The table below gives minimum direct gap and Debye temperature for 17 crystals that contain arsenic, all calculated with r2SCAN using the unnamed plane-wave code.

```json
[
  {"crystal": "Al2In2BiAs3", "structure": "Pm", "minimum direct gap (eV)": 0.31, "elastic Debye temperature (K)": 265.1},
  {"crystal": "In2AsP", "structure": "Pm", "minimum direct gap (eV)": 0.48, "elastic Debye temperature (K)": 273.5},
  {"crystal": "In2AsP", "structure": "P-4m2", "minimum direct gap (eV)": 0.52, "elastic Debye temperature (K)": 273.6},
  {"crystal": "In3AsP2", "structure": "I-4m2", "minimum direct gap (eV)": 0.68, "elastic Debye temperature (K)": 282.9},
  {"crystal": "AlGa2In3As6", "structure": "P31m", "minimum direct gap (eV)": 0.45, "elastic Debye temperature (K)": 291.9},
  {"crystal": "Al2InSbAs2", "structure": "P3m1", "minimum direct gap (eV)": 0.16, "elastic Debye temperature (K)": 299.8},
  {"crystal": "Al3Ga2InAs6", "structure": "P31m", "minimum direct gap (eV)": 1.27, "elastic Debye temperature (K)": 347.2},
  {"crystal": "Ga4SbAsP2", "structure": "Amm2", "minimum direct gap (eV)": 0.45, "elastic Debye temperature (K)": 361.8},
  {"crystal": "AsNO", "structure": "I2_12_12_1", "minimum direct gap (eV)": 3.61, "elastic Debye temperature (K)": 373.7},
  {"crystal": "Al6SbAs5", "structure": "P3m1", "minimum direct gap (eV)": 1.31, "elastic Debye temperature (K)": 382.3},
  {"crystal": "Al5Ga3As4P4", "structure": "Cm", "minimum direct gap (eV)": 0.71, "elastic Debye temperature (K)": 422.6},
  {"crystal": "Al4SbAsP2", "structure": "Pm", "minimum direct gap (eV)": 0.96, "elastic Debye temperature (K)": 423.9},
  {"crystal": "OsAs2", "structure": "Pnnm", "minimum direct gap (eV)": 1.06, "elastic Debye temperature (K)": 445.1},
  {"crystal": "Al2AsP", "structure": "Pmn2_1", "minimum direct gap (eV)": 1.75, "elastic Debye temperature (K)": 471.1},
  {"crystal": "RuAs2", "structure": "Pnnm", "minimum direct gap (eV)": 0.95, "elastic Debye temperature (K)": 488.7},
  {"crystal": "Al5AsP4", "structure": "I-4", "minimum direct gap (eV)": 2.31, "elastic Debye temperature (K)": 523.3},
  {"crystal": "Mg2Sb3AsO12", "structure": "Cmm2", "minimum direct gap (eV)": 1.85, "elastic Debye temperature (K)": 658.8}
]
```

- Of all entries, AsNO has the largest minimum direct gap, at 3.61 eV, and Al2InSbAs2 has the smallest, at 0.16 eV.
- As a rule, the higher the Debye temperature, the larger the minimum direct gap, although the trend is not strict.
- One exception is RuAs2: its Debye temperature is higher than that of AsNO (488.7 K against 373.7 K), yet its minimum direct gap is smaller (0.95 eV against 3.61 eV).
- For the crystals that contain indium, 7 in all, the minimum direct gap averages 0.55 eV. For the remaining ones it averages 1.50 eV.